# Crystals of the CsCl type compared by lattice parameter a and density

Collected here are 7 crystals of the CsCl type together with their lattice parameter a and density, as calculated in GPAW 26.7.0 with PBEsol+D3. Only the mean atomic mass is not a calculated result. It is obtained from the formula.

```
crystal  a (Å)  density (g/cm³)  mean atomic mass (u)
InRh     3.170             11.4                 108.9
MnRh     2.972             10.0                  78.9
AlRh     2.956              8.4                  64.9
RbAu     3.918              7.8                 141.2
TlI      4.127              7.8                 165.6
TiAl     3.126              4.1                  37.4
TiAu     3.194             12.5                 122.4
```

The lattice parameter a and the mean atomic mass largely go together: a larger lattice parameter a usually comes with a higher mean atomic mass. One exception is TiAl, which has a larger lattice parameter a than MnRh (3.126 Å against 2.972 Å) but a lower mean atomic mass (37.4 u against 78.9 u).

At 4.127 Å, the lattice parameter a of TlI is the largest in the table. At the other end stands AlRh, whose lattice parameter a of 2.956 Å is the smallest. Averaged over the 3 crystals that contain rhodium, the lattice parameter a comes to 3.033 Å. For the remaining crystals the mean is 3.591 Å.